Computed density and lattice parameter a for crystals of space group P6_422

All values below are calculated results, not measurements: density and lattice parameter a of 10 crystals of space group P6_422, obtained with PET-OMat-S using UPET 0.3.1.

| crystal | density (g/cm³) | a (Å) |
|---|---|---|
| VSn2 | 8.06 | 5.30 |
| GeO2 | 3.45 | 5.42 |
| SnO2 | 3.60 | 6.03 |
| VSi2 | 4.63 | 4.58 |
| TaSi2 | 8.93 | 4.81 |
| WSi2 | 9.75 | 4.62 |
| CO2 | 2.94 | 4.29 |
| SiO2 | 2.37 | 5.10 |
| ZnTe | 6.03 | 4.35 |
| NbSi2 | 5.57 | 4.82 |

The highest density in the table belongs to WSi2 (9.75 g/cm³), the lowest to SiO2 (2.37 g/cm³). In this set, lattice parameter a does not follow density in any clear way. The 4 crystals that contain oxygen have a mean density of 3.09 g/cm³, the rest a mean of 7.16 g/cm³.